Degree of spin polarisation near the Fermi level, density of states near the Fermi level and maximum atomic spin moment of crystals that contain platinum

Below you will find 18 crystals that contain platinum, each with its degree of spin polarisation near the Fermi level, density of states near the Fermi level and maximum atomic spin moment as calculated in FLEUR MaX-R8.1 with revPBE. The crystal structures themselves had been relaxed beforehand with a different method, PBEsol.

```
crystal            degree of spin polarisation (%)  DOS within 0.2 eV of the Fermi level (states/eV per atom)  max. spin moment of an atom (μB)
MnNi6Pt (Pmm2)                                60.6                                                      1.330                              3.30
NiPt (WC type)                                74.6                                                      1.638                              0.84
FePtB2 (I-4m2)                                71.2                                                      0.580                              0.86
Ni5Pt (P-3m1)                                 77.1                                                      1.570                              0.72
MnFeNiPt (Pmmm)                               24.5                                                      1.113                              2.76
Fe2CoPt (Pmmm)                                57.1                                                      1.024                              2.71
FeNiPt2 (P4/mmm)                              53.6                                                      0.793                              3.18
FeCoPt2 (Pmmm)                                58.9                                                      0.955                              2.97
CoNiPt2 (I-4m2)                               56.8                                                      1.143                              1.89
MnAlFePt (F-43m)                              86.0                                                      0.571                              2.93
Fe2Ni5Pt (P4/mmm)                             59.7                                                      0.761                              2.97
MnCoNiPt (Pmmm)                               31.7                                                      1.081                              2.91
FePt (CsCl type)                              79.7                                                      1.294                              3.03
FeCoNiPt (Pmmm)                               44.8                                                      0.659                              2.93
MnCoPdPt (Pmmm)                               23.0                                                      1.092                              3.40
Fe2NiPt (Pmmm)                                42.5                                                      0.598                              2.73
Mn2Ni5Pt (P4/mmm)                             10.6                                                      0.943                              3.26
CoPt (WC type)                                63.1                                                      0.956                              1.95
```

NiPt has the highest density of states near the Fermi level in the table, at 1.638 states/eV per atom. The lowest density of states near the Fermi level belongs to MnAlFePt, at 0.571 states/eV per atom. I could not find any clear connection between the density of states near the Fermi level and the maximum atomic spin moment in these crystals. FePtB2 and MnAlFePt have nearly the same density of states near the Fermi level (0.580 states/eV per atom and 0.571 states/eV per atom), but their maximum atomic spin moment differs clearly: 0.86 μB against 2.93 μB.